Calculated values of the ionisation energy, electron affinity and band gap are reported for 7 films with (001) faces. VASP 6.6.1 was used throughout, with PBEsol as the method.

| crystal | crystal structure | film | ionisation energy (eV) | electron affinity (eV) | band gap (eV) |
|---|---|---|---|---|---|
| BeO(001) | P4_2/mnm | 8.1 Å | 7.0 | 1.59 | 5.45 |
| TaAlO4(001) | C2/m | 6.1 Å | 6.9 | 2.54 | 4.34 |
| Sc2SnO5(001) | – | 10 Å, O at the surface | 5.4 | 2.07 | 3.33 |
| CdSe2O5(001) | C2/c | 5.2 Å | 6.7 | 3.36 | 3.29 |
| HfO2(001) | P4_2/mnm | 4.8 Å | 4.7 | 2.17 | 2.57 |
| Si(001) | diamond | 9.5 Å, H-capped | 5.1 | 3.88 | 1.17 |
| AgCl(001) | – | 8 Å, Ag at the surface | 5.4 | 4.41 | 0.97 |

The highest ionisation energy in the table is found for BeO(001) (7.0 eV), and the lowest for HfO2(001) (4.7 eV). In most cases, the band gap is larger where the ionisation energy is higher. Contrary to this tendency, AgCl(001) has a higher ionisation energy than HfO2(001) (5.4 eV against 4.7 eV), while its band gap is smaller (0.97 eV against 2.57 eV).